Data brief on crystals with the cubic perovskite structure that contain oxygen: lattice parameter a and density of states near the Fermi level

Below are the lattice parameter a and density of states near the Fermi level of 7 crystals with the cubic perovskite structure that contain oxygen, each calculated with PBE using ABINIT.

| crystal | a (Å) | DOS within 0.2 eV of the Fermi level (states/eV per atom) |
|---|---|---|
| TiBiO3 | 3.9661 | 0.49 |
| MgCrO3 | 3.7258 | 0.73 |
| BaTaO3 | 4.1174 | 0.24 |
| MgVO3 | 3.7459 | 0.32 |
| RuBiO3 | 3.9807 | 0.72 |
| MgTaO3 | 3.9919 | 0.31 |
| MgNbO3 | 3.9927 | 0.30 |

The largest lattice parameter a in the table belongs to BaTaO3, at 4.1174 Å, and the smallest to MgCrO3, at 3.7258 Å. On the whole, a higher density of states near the Fermi level mostly comes with a smaller lattice parameter a here. RuBiO3 and MgVO3 do not fit the tendency. With 0.72 states/eV per atom against 0.32 states/eV per atom, RuBiO3 has the higher density of states near the Fermi level, while its lattice parameter a of 3.9807 Å is larger than the 3.7459 Å of MgVO3. The series MgVO3 3.7459 Å, MgNbO3 3.9927 Å, MgTaO3 3.9919 Å varies a single element down its group. The lattice parameter a shows no steady trend. Averaged over the 4 crystals that contain magnesium, the lattice parameter a is 3.8641 Å, against 4.0214 Å for the rest.